Effective electron mass and effective hole mass of crystals that contain hafnium

The following data cover 13 crystals that contain hafnium. For each crystal they give the effective electron mass and effective hole mass, calculated with LDA in VASP 6.6.1. The geometries used here come from an earlier relaxation with PBE.

| crystal | structure | electron mass (mₑ) | hole mass (mₑ) |
|---|---|---|---|
| HfS2O6 | Pa-3 | 1.087 | 2.57 |
| BaHfAl2O6 | R32 | 0.515 | 1.08 |
| HfC | P6_3mc | 0.373 | 0.94 |
| HfPbO3 | P4/mbm | 0.285 | 0.98 |
| BaSrHf2O6 | Cmmm | 0.483 | 1.23 |
| MgHfO3 | Cmce | 0.543 | 1.44 |
| Sc2ZrHfO7 | Cmc2_1 | 2.422 | 1.48 |
| HfSiN2O | Cm | 0.976 | 1.38 |
| ZrHf3O8 | P1 | 1.924 | 1.86 |
| CaHfAl2O6 | R32 | 0.692 | 0.91 |
| MgHfAl2O6 | R32 | 0.478 | 0.79 |
| HfAl2PbO6 | R32 | 0.858 | 1.32 |
| SrHfO3 | P4/mbm | 0.495 | 1.23 |

Of the crystals listed, Sc2ZrHfO7 has the largest effective electron mass, at 2.422 mₑ. The smallest effective electron mass belongs to HfPbO3, at 0.285 mₑ. Crystals with a larger effective hole mass tend to have a larger effective electron mass. One exception concerns BaSrHf2O6 and CaHfAl2O6. Of the two, BaSrHf2O6 has the larger effective hole mass, at 1.23 mₑ compared with 0.91 mₑ. Its effective electron mass of 0.483 mₑ is nevertheless smaller than the 0.692 mₑ found for CaHfAl2O6.